This page collects calculated Fermi velocities for 14 crystals that contain nitrogen. The calculations used PBEsol as implemented in FLEUR. Structures come from an earlier relaxation with PBE. The mean atomic mass is not a calculated result. It follows from the formula.

```
crystal,structure,mean atomic mass (u),mean Fermi velocity (×10⁵ m/s)
ZrN,rock salt,52.62,10.12
Hf2CN,R-3m,95.75,8.88
HfTiN2,P4/mmm,63.59,7.26
WN,WC type,98.92,7.10
GaInSbN,Pmm2,80.08,7.07
In2SbN,R-3m,91.35,6.91
HfCrN2,P4/mmm,64.62,5.75
HfTaN2,P-6m2,96.86,4.86
NbMoN2,P-6m2,54.22,4.82
HfN,wurtzite,96.25,3.94
HfCrN2,P-3m1,64.62,3.82
Nb2CN,P3m1,52.96,3.33
TaVN2,P-3m1,64.98,2.85
VN,WC type,32.47,2.44
```

The mean atomic mass varies without a clear pattern when the crystals are ordered by Fermi velocity.